## Formation energy and volume per atom for a set of crystals that contain silicon

Listed here are the formation energy and volume per atom of 11 crystals that contain silicon, as obtained from PBE calculations run in VASP 6.6.1. One column, the mean atomic mass, comes from the formula rather than from the calculations.

```json
[
  {"crystal": "Si2Ge3Sn3", "structure": "Cm", "formation energy (eV/atom)": 0.15, "mean atomic mass (u)": 79, "volume per atom (Å³)": 27.4},
  {"crystal": "Si2Ge3Sn", "structure": "Pmn2_1", "formation energy (eV/atom)": 0.06, "mean atomic mass (u)": 65, "volume per atom (Å³)": 24.4},
  {"crystal": "Li8MnZnSi3", "structure": "R3c", "formation energy (eV/atom)": -0.22, "mean atomic mass (u)": 20, "volume per atom (Å³)": 14.6},
  {"crystal": "Hf4Ti4Si5", "structure": "Cmmm", "formation energy (eV/atom)": -0.29, "mean atomic mass (u)": 80, "volume per atom (Å³)": 18.4},
  {"crystal": "Fe5Si2B", "structure": "I4/mcm", "formation energy (eV/atom)": -0.35, "mean atomic mass (u)": 43, "volume per atom (Å³)": 10.4},
  {"crystal": "ZrHfTi2Si8", "structure": "C222", "formation energy (eV/atom)": -0.52, "mean atomic mass (u)": 49, "volume per atom (Å³)": 15.4},
  {"crystal": "Y3Co2Si3", "structure": "Cmcm", "formation energy (eV/atom)": -0.76, "mean atomic mass (u)": 59, "volume per atom (Å³)": 18.2},
  {"crystal": "Zr2TiNbSi4", "structure": "Pm", "formation energy (eV/atom)": -0.79, "mean atomic mass (u)": 54, "volume per atom (Å³)": 16.5},
  {"crystal": "SiCO4", "structure": "P321", "formation energy (eV/atom)": -1.64, "mean atomic mass (u)": 17, "volume per atom (Å³)": 11.6},
  {"crystal": "SiSn3O8", "structure": "P2/m", "formation energy (eV/atom)": -1.79, "mean atomic mass (u)": 43, "volume per atom (Å³)": 11.4},
  {"crystal": "HfSi2SnO8", "structure": "P2", "formation energy (eV/atom)": -2.45, "mean atomic mass (u)": 40, "volume per atom (Å³)": 11.3}
]
```

No crystal in the table exceeds the formation energy of Si2Ge3Sn3, which is 0.15 eV/atom, and none falls below that of HfSi2SnO8, which is -2.45 eV/atom. If one sorts the crystals by formation energy, the volume per atom mostly increases along with it: a higher formation energy tends to come with a larger volume per atom.

Compare Li8MnZnSi3 with Y3Co2Si3. The formation energy of Li8MnZnSi3 is higher (-0.22 eV/atom against -0.76 eV/atom), while its volume per atom is smaller (14.6 Å³ against 18.2 Å³), contrary to the tendency. The mean formation energy is -1.96 eV/atom for the 3 crystals that contain oxygen and -0.34 eV/atom for all others.